Calculated shortest interatomic distances for crystals of space group P-62m

The table lists shortest interatomic distances for 7 crystals of space group P-62m, calculated with PBEsol in the unnamed plane-wave code. The mean atomic mass is derived from the composition alone, not from the calculations.

| crystal | shortest distance (Å) | mean atomic mass (u) |
|---|---|---|
| KS | 2.123 | 35.58 |
| TiO | 1.957 | 31.93 |
| ZrRuP | 2.452 | 74.42 |
| ZrRuAs | 2.515 | 89.07 |
| Y3Si5 | 2.426 | 50.89 |
| Pd2Ge | 2.470 | 95.16 |
| NiMoP | 2.211 | 61.87 |

Crystals with a larger shortest interatomic distance mostly have a higher mean atomic mass as well. Counterexample: ZrRuAs, shortest interatomic distance 2.515 Å, mean atomic mass 89.07 u, against Pd2Ge, shortest interatomic distance 2.470 Å, mean atomic mass 95.16 u. The shortest interatomic distance is larger for ZrRuAs, the mean atomic mass lower.